For 11 crystals of space group Pc I computed the mean nearest-neighbour distance and formation energy with MACE-MPA-0 in MACE, and the results are collected in the table below. Unlike the other columns, the mean atomic mass is simply worked out from the formula.

```
crystal       mean nearest-neighbour distance (Å)  mean atomic mass (u)  formation energy (eV/atom)
YTaSiGe                                    2.6008                 92.64                      −0.463
Ta2Nb4C3N3                                 2.2412                 67.63                      −0.624
Ga4As3P                                    2.4308                 66.83                      −0.373
FeCo2Ni2Ru                                 2.4992                 65.36                       0.092
AlGa2InAs2N2                               2.1109                 57.39                      −0.304
ZrHfO4                                     2.0936                 55.62                      −3.605
Cd2SiSnN4                                  1.9693                 53.46                      −0.171
ZrSnO4                                     2.0593                 45.66                      −2.629
ZrNbO4                                     2.1056                 41.35                      −2.995
SnSiO4                                     1.7454                 35.13                      −2.218
Na2BeSiO4                                  1.8211                 18.38                      −2.592
```

There is a general tendency for the mean nearest-neighbour distance to be larger where the mean atomic mass is higher, with some exceptions. One pair that goes against the trend is Ta2Nb4C3N3 and FeCo2Ni2Ru. The mean atomic mass is 67.63 u for Ta2Nb4C3N3 and 65.36 u for FeCo2Ni2Ru, while the mean nearest-neighbour distance is 2.2412 Å and 2.4992 Å, so the mean nearest-neighbour distance of Ta2Nb4C3N3 is smaller despite its higher mean atomic mass. Likewise, the mean atomic mass of Cd2SiSnN4 is higher than that of ZrNbO4 (53.46 u compared with 41.35 u), although its mean nearest-neighbour distance (1.9693 Å) is smaller than the 2.1056 Å found for ZrNbO4. Of all the entries, YTaSiGe shows the largest mean nearest-neighbour distance (2.6008 Å) and SnSiO4 the smallest (1.7454 Å).